Crystals that contain tin: effective hole mass and volume per atom

Calculations with rVV10 in the unnamed code gave the effective hole mass and volume per atom of 12 crystals that contain tin, which are collected in this table.

| crystal | hole mass (mₑ) | volume per atom (Å³) |
|---|---|---|
| BaSnBr4 (P4/nmm) | 1.038 | 33.1 |
| Ge7SnTe8 (Cm) | 1.647 | 30.0 |
| GeSnTeSe (Pm) | 0.289 | 29.6 |
| Sn2SeS (Pmn2_1) | 0.297 | 27.5 |
| SnHCl2 (P2_1/c) | 1.817 | 24.5 |
| Hf3SnS8 (P-3m1) | 0.736 | 23.0 |
| Pt3SnS8 (P-3m1) | 0.550 | 20.2 |
| SnPbO2 (Cmc2_1) | 1.583 | 18.8 |
| GeSn3O4 (P4mm) | 1.679 | 17.8 |
| ZnGeSn2O4 (Pm) | 0.704 | 17.5 |
| Ge7SnO8 (Cm) | 0.553 | 17.1 |
| TaSn2BiO6 (Pmm2) | 1.449 | 17.0 |

In this set of crystals, the effective hole mass gave no clear indication of the volume per atom. The largest effective hole mass in the table, 1.817 mₑ, was found for SnHCl2. The smallest, 0.289 mₑ, was found for GeSnTeSe. The 3 crystals that contain sulfur had a mean effective hole mass of 0.528 mₑ, the others one of 1.195 mₑ.